### Results for crystals that contain titanium: Drude plasma energy, basal-plane product of resistivity and mean free path and density of states near the Fermi level

We calculated Drude plasma energy, basal-plane product of resistivity and mean free path and density of states near the Fermi level for 14 crystals that contain titanium. The runs used r2SCAN in the unnamed plane-wave code. Results are in the table. The input structures had already been relaxed using PBEsol. Unlike the other columns, mean atomic mass is not a calculated value. It is set by the formula.

| crystal | Drude plasma energy (eV) | mean atomic mass (u) | basal-plane product of resistivity and mean free path (×10⁻¹⁶ Ω m²) | DOS within 0.2 eV of the Fermi level (states/eV per atom) |
|---|---|---|---|---|
| Ti2VCN2 (I4mm) | 5.6 | 31.1 | 6.333 | 0.44 |
| Ti2AlPt (I4/mmm) | 5.6 | 79.4 | 5.631 | 1.11 |
| TiPdSi (P4/nmm) | 5.1 | 60.8 | 7.572 | 0.67 |
| TiTa2Ru3 (P-3m1) | 5.0 | 118.8 | 8.441 | 1.02 |
| Ti2Ru3W (P4/mmm) | 4.8 | 97.1 | 9.407 | 0.56 |
| HfTiN2 (R3m) | 4.6 | 63.6 | 12.992 | 0.35 |
| TiCoIr2 (P4mm) | 4.3 | 122.8 | 8.332 | 0.89 |
| TiAlCoPt (P4mm) | 4.3 | 82.2 | 7.524 | 0.76 |
| Ti2NbRu3 (P4/mmm) | 4.1 | 82.0 | 12.245 | 0.48 |
| TiAlCu (I4mm) | 4.0 | 46.1 | 14.325 | 0.64 |
| NaTiS2 (R-3m) | 3.4 | 33.7 | 11.132 | 0.60 |
| TiMoC (R3m) | 3.4 | 51.9 | 14.874 | 0.67 |
| TiMoN (I-4m2) | 3.0 | 52.6 | 18.941 | 0.49 |
| TiMoGe (R3m) | 2.2 | 72.1 | 22.155 | 0.77 |

In most cases, a larger basal-plane product of resistivity and mean free path goes with a lower Drude plasma energy. An exception: TiTa2Ru3 has a larger basal-plane product of resistivity and mean free path than TiAlCoPt (8.441 ×10⁻¹⁶ Ω m², 7.524 ×10⁻¹⁶ Ω m²), but a higher Drude plasma energy (5.0 eV, 4.3 eV). The basal-plane product of resistivity and mean free path ranges from 5.631 ×10⁻¹⁶ Ω m² for Ti2AlPt to 22.155 ×10⁻¹⁶ Ω m² for TiMoGe.